## Fermi velocity and density of states near the Fermi level of crystals of the CsCl type

Calculations with PW91 in ABINIT gave Fermi velocity and density of states near the Fermi level for 7 crystals of the CsCl type, as tabulated below. Geometries come from an earlier relaxation with PBE.

| crystal | mean Fermi velocity (×10⁵ m/s) | DOS within 0.2 eV of the Fermi level (states/eV per atom) |
|---|---|---|
| FeNi | 2.74 | 1.55 |
| VW | 5.83 | 0.78 |
| FeCo | 3.62 | 0.67 |
| TiW | 4.42 | 1.69 |
| AlCo | 2.85 | 0.43 |
| TiCo | 3.01 | 1.44 |
| CoPt | 2.40 | 1.67 |

At the top of the density of states near the Fermi level range is TiW with 1.69 states/eV per atom. At the bottom is AlCo with 0.43 states/eV per atom. Fermi velocity does not follow density of states near the Fermi level in any clear way across this table.